## Volume per atom, longitudinal speed of sound, Debye temperature and density across crystals of space group Cm that contain sulfur

What we had here were 10 crystals of space group Cm that contain sulfur, and for each of them we calculated the volume per atom, longitudinal speed of sound, Debye temperature and density with PET-OMAD-S, using UPET.

```
crystal       volume per atom (Å³)  longitudinal speed of sound (km/s)  elastic Debye temperature (K)  density (g/cm³)
Hg4TeSe2S                    29.25                                2.86                         137.82            7.949
Hg2SeS                       27.02                                2.98                         143.96            7.871
ZnHg3Te2S2                   27.93                                3.08                         158.12            7.331
Cd2TeS                       29.19                                3.50                         176.96            5.469
KNaAg4S3                     20.95                                3.21                         187.72            5.195
TiSn3Te3SeS4                 25.92                                3.18                         196.71            5.307
Mg4Te2SeS                    28.48                                4.12                         211.72            3.378
ZnCd6S7                      23.86                                4.24                         229.33            4.793
Mg4TeS3                      24.91                                5.06                         271.62            2.675
GaInS3                       21.03                                4.51                         281.48            4.432
```

Looking down the Debye temperature column, GaInS3 came out on top with 281.48 K, while Hg4TeSe2S was at the other end with 137.82 K. We saw Debye temperature follow longitudinal speed of sound in the main, so that a higher longitudinal speed of sound usually went with a higher Debye temperature.

One exception was Cd2TeS against TiSn3Te3SeS4. Cd2TeS had the higher longitudinal speed of sound (3.50 km/s against 3.18 km/s), yet its Debye temperature was lower, 176.96 K against 196.71 K. When we split the table, the 3 crystals that contain mercury averaged a Debye temperature of 146.63 K and the rest one of 222.22 K.